### Films that contain oxygen: surface energy, mean nearest-neighbour distance and minimum direct gap

Listed below are 14 films that contain oxygen with their surface energy, mean nearest-neighbour distance and minimum direct gap. The values were calculated in VASP 6.6.1 at the PBEsol level.

<table>
<tr><th>crystal</th><th>crystal structure</th><th>film</th><th>surface energy (J/m²)</th><th>mean nearest-neighbour distance (Å)</th><th>minimum direct gap (eV)</th></tr>
<tr><td>MgO(110)</td><td>rock salt</td><td>4.5 Å</td><td>2.476</td><td>2.06</td><td>1.30</td></tr>
<tr><td>SiO2(001)</td><td>P4_12_12</td><td>8.7 Å</td><td>2.065</td><td>1.59</td><td>3.65</td></tr>
<tr><td>MgZnO2(100)</td><td>Pmmn</td><td>9.0 Å</td><td>1.926</td><td>2.03</td><td>0.87</td></tr>
<tr><td>NbBO4(110)</td><td>I4_1/amd</td><td>8.8 Å</td><td>1.468</td><td>1.57</td><td>2.73</td></tr>
<tr><td>SrZrO3(001)</td><td>Pnma</td><td>11.5 Å</td><td>1.219</td><td>2.12</td><td>3.76</td></tr>
<tr><td>MgZn3O4(11-20)</td><td>P3m1</td><td>8.1 Å</td><td>1.150</td><td>1.92</td><td>1.64</td></tr>
<tr><td>ScInCu2O4(010)</td><td>C2/m</td><td>4.9 Å</td><td>1.089</td><td>1.87</td><td>0.79</td></tr>
<tr><td>MgZn2O3(010)</td><td>Imm2</td><td>14.5 Å</td><td>1.073</td><td>1.94</td><td>1.60</td></tr>
<tr><td>La2SeO2(11-20)</td><td>P-3m1</td><td>6.1 Å</td><td>0.893</td><td>2.44</td><td>2.09</td></tr>
<tr><td>YAuO2(10-10)</td><td>P6_3/mmc</td><td>12.2 Å</td><td>0.728</td><td>2.05</td><td>2.51</td></tr>
<tr><td>NbGaO4(110)</td><td>C2/m</td><td>3.6 Å</td><td>0.706</td><td>1.87</td><td>3.53</td></tr>
<tr><td>NaSbO2(001)</td><td>C2/c</td><td>6.6 Å</td><td>0.482</td><td>2.07</td><td>1.65</td></tr>
<tr><td>BaSrO4(100)</td><td>Pmn2_1</td><td>5.1 Å</td><td>0.438</td><td>1.84</td><td>2.45</td></tr>
<tr><td>NaNO2(100)</td><td>Imm2</td><td>5.3 Å</td><td>0.205</td><td>1.55</td><td>2.33</td></tr>
</table>

No clear relation between the minimum direct gap and the mean nearest-neighbour distance was seen in this table. Averaged over the 4 crystals that contain magnesium, the minimum direct gap was 1.35 eV. For the rest it was 2.55 eV.